For 6 crystals of space group P6_3mc, the minimum direct gaps were calculated with LDA, using GPAW, and the results are collected in the following table. These calculations start from structures that had already been relaxed with rev-vdW-DF2. It should be kept in mind that the mean atomic mass is determined by the formula, not by the calculations.

\begin{tabular}{lrr}
\hline
crystal & minimum direct gap (eV) & mean atomic mass (u) \\
\hline
WTeSe & 1.3 & 130.1 \\
MoSeS & 1.5 & 69.0 \\
PbBr2 & 2.3 & 122.3 \\
WSeS & 1.7 & 98.3 \\
SnS2 & 1.3 & 60.9 \\
MoTeSe & 1.2 & 100.8 \\
\hline
\end{tabular}

The minimum direct gap and the mean atomic mass show no discernible correlation here. Of the crystals listed, PbBr2 has the largest minimum direct gap, at 2.3 eV, and MoTeSe the smallest minimum direct gap, at 1.2 eV.